For 9 crystals of two elements, the densities of states near the Fermi level were calculated in VASP 6.6.1 with r2SCAN, and the table collects the results. The geometries used here came from an earlier relaxation with PBE+D3(BJ). The mean atomic mass was not a calculated result but followed from the formula.

```
crystal  structure  DOS within 0.2 eV of the Fermi level (states/eV per atom)  mean atomic mass (u)
TaTe2     P6_3/mmc                                                        0.9                145.38
CuS         P4/nmm                                                        0.9                 47.80
CuSe        P4/nmm                                                        0.7                 71.26
NiTe          R-3m                                                        0.6                 93.15
WAs2        I4/mmm                                                        0.6                111.23
WP2         I4/mmm                                                        0.5                 81.93
AuO2      I4_1/amd                                                        0.3                 76.32
ZrTe2    CdI2 type                                                        0.3                115.47
VS2       P6_3/mmc                                                        0.2                 38.35
```

The values showed no evident connection between mean atomic mass and density of states near the Fermi level.